Band gap and effective hole mass of crystals that contain selenium

Listed are 6 crystals that contain selenium together with their band gap and effective hole mass. The values were calculated in PySCF 2.15.1 with LDA. The structural parameters on which these values rest were obtained in an earlier relaxation with PBE+D3(BJ).

```
crystal          band gap (eV)  hole mass (mₑ)
Mo4Se3S5 (P3m1)            0.5             0.9
Sn3Se2S4 (Cm)              0.7             0.7
W4Se5S3 (Pm)               0.8             0.7
MoTeSe (Pmma)              0.6             1.4
As2Se3 (C2/m)              0.4             0.2
Al4Se3S (P3m1)             1.1             0.4
```

The values of the effective hole mass and of the band gap appear largely unrelated in the present selection. With 1.1 eV, Al4Se3S shows the largest band gap of the set, while As2Se3, with 0.4 eV, shows the smallest.